Calculated formation energy and minimum direct gap for crystals of space group C2/m

For this exercise we calculated the formation energy and minimum direct gap of 14 crystals of space group C2/m with r2SCAN, using GPAW, and collected the results in the table. The column with the mean atomic mass comes straight from the formula, not from the calculations.

| crystal | mean atomic mass (u) | formation energy (eV/atom) | minimum direct gap (eV) |
|---|---|---|---|
| Si3SnO8 | 28 | −2.48 | 4.3 |
| Sc5AlN6 | 28 | −2.00 | 1.1 |
| Nb2O5 | 38 | −2.93 | 3.3 |
| ZrO2 | 41 | −3.68 | 5.2 |
| Ti4Pb2O9F2 | 46 | −2.95 | 3.0 |
| Ca2HfSnO6 | 47 | −3.05 | 4.8 |
| Hf2Al2O7 | 48 | −3.29 | 4.1 |
| Zr2HfTiS8 | 55 | −1.74 | 0.4 |
| Y3In4N7 | 59 | −0.81 | 1.7 |
| HfO2 | 70 | −3.71 | 5.8 |
| Ge6Te3Se2S | 84 | −0.06 | 0.3 |
| Zr3HfSe8 | 90 | −1.50 | 0.6 |
| KSb2 | 94 | −0.40 | 1.0 |
| Pb6SeS5 | 124 | −0.68 | 0.6 |

The formation energy ranges from −3.71 eV/atom for HfO2 to −0.06 eV/atom for Ge6Te3Se2S. Crystals with a higher formation energy mostly have a smaller minimum direct gap, although this is a tendency rather than a strict rule.

KSb2 and Zr2HfTiS8 go against this. The formation energy is higher for KSb2 (−0.40 eV/atom) than for Zr2HfTiS8 (−1.74 eV/atom), whereas the minimum direct gap of KSb2, 1.0 eV, is larger than that of Zr2HfTiS8, 0.4 eV. Split the table into the 7 crystals that contain oxygen and the rest. The mean formation energy is −3.16 eV/atom in the first group and −1.03 eV/atom in the second.